The table below lists formation energy, volume per atom and maximum zone-centre phonon frequency without LO shift for 13 crystals that contain magnesium, calculated with r2SCAN in the unnamed code.

| crystal | structure | formation energy (eV/atom) | volume per atom (Å³) | max. phonon at Γ, no LO shift (cm⁻¹) |
|---|---|---|---|---|
| La2MgHfO6 | R-3 | -3.62 | 13.07 | 717.67 |
| Mg2ZnHg3O6 | C2/m | -1.45 | 13.37 | 674.07 |
| MgHf2ZnO6 | R3 | -3.12 | 11.50 | 671.56 |
| MgGeSbN | P3m1 | -0.21 | 20.71 | 668.30 |
| MgPb3O4 | P4/mmm | -1.39 | 17.70 | 642.28 |
| MgZnSnO3 | P3m1 | -1.79 | 14.84 | 571.72 |
| MgWS4 | P2/c | -0.78 | 20.50 | 456.00 |
| MgCd3Se2S2 | P3m1 | -0.99 | 26.40 | 354.21 |
| MgHg4S5 | I-4m2 | -0.51 | 25.32 | 343.83 |
| Mg2SiGeSe6 | R3 | -0.65 | 21.89 | 336.26 |
| Mg7ZnSe8 | Cmmm | -1.34 | 20.29 | 326.47 |
| MgZnSe2 | P3m1 | -1.14 | 24.52 | 294.24 |
| Mg2Cd2HgTe5 | R3m | -0.69 | 34.71 | 272.08 |

The table shows a tendency for formation energy to be higher where volume per atom is larger. Compare MgCd3Se2S2 and MgGeSbN: MgCd3Se2S2 has the larger volume per atom (26.40 Å³, 20.71 Å³), yet its formation energy of -0.99 eV/atom is lower than that of MgGeSbN, -0.21 eV/atom. Of all entries, Mg2Cd2HgTe5 shows the largest volume per atom and MgHf2ZnO6 the smallest: 34.71 Å³ against 11.50 Å³.